# Crystals that contain sodium: calculated mean nearest-neighbour distance, density and formation energy

Listed below are 12 crystals that contain sodium with their mean nearest-neighbour distance, density and formation energy, all calculated with SevenNet-l3i5 in SevenNet.

| crystal | structure | mean nearest-neighbour distance (Å) | density (g/cm³) | formation energy (eV/atom) |
|---|---|---|---|---|
| NaS | zinc blende | 2.7764 | 1.4 | −0.2131 |
| Na2Mg2CS | P4mm | 2.4377 | 2.1 | −0.2593 |
| KNa2SbS4 | I-42m | 2.6294 | 2.7 | −0.8200 |
| Na8NbGaO8 | C2/m | 2.0897 | 2.8 | −1.5532 |
| NaGaSO | P3m1 | 2.1834 | 3.3 | −0.9210 |
| NaTi2O4 | spinel | 2.0500 | 3.7 | −2.7454 |
| Na2TaBr6 | Fm-3m | 2.8183 | 4.1 | −1.2061 |
| Na3Bi2PS6 | P-3m1 | 2.7841 | 4.3 | −0.5854 |
| NaScSn2O6 | I-42m | 2.1311 | 5.4 | −1.9461 |
| Na2TaNbO6 | Pm | 2.0500 | 5.4 | −2.5182 |
| NaAg2 | cubic Laves | 3.0137 | 6.1 | −0.0947 |
| NaLaTa2O7 | I-4m2 | 2.0524 | 6.4 | −2.9311 |

At −0.0947 eV/atom, the formation energy of NaAg2 is the highest listed. NaLaTa2O7 sits at the other end with −2.9311 eV/atom. As a rule, though not always, the entries with a higher formation energy also show a larger mean nearest-neighbour distance. Na2Mg2CS and Na2TaBr6 run against this tendency: Na2Mg2CS has the higher formation energy of the two (−0.2593 eV/atom against −1.2061 eV/atom), yet its mean nearest-neighbour distance is smaller (2.4377 Å against 2.8183 Å). Mean formation energy: −2.1025 eV/atom for the 6 crystals that contain oxygen, −0.5298 eV/atom for the others.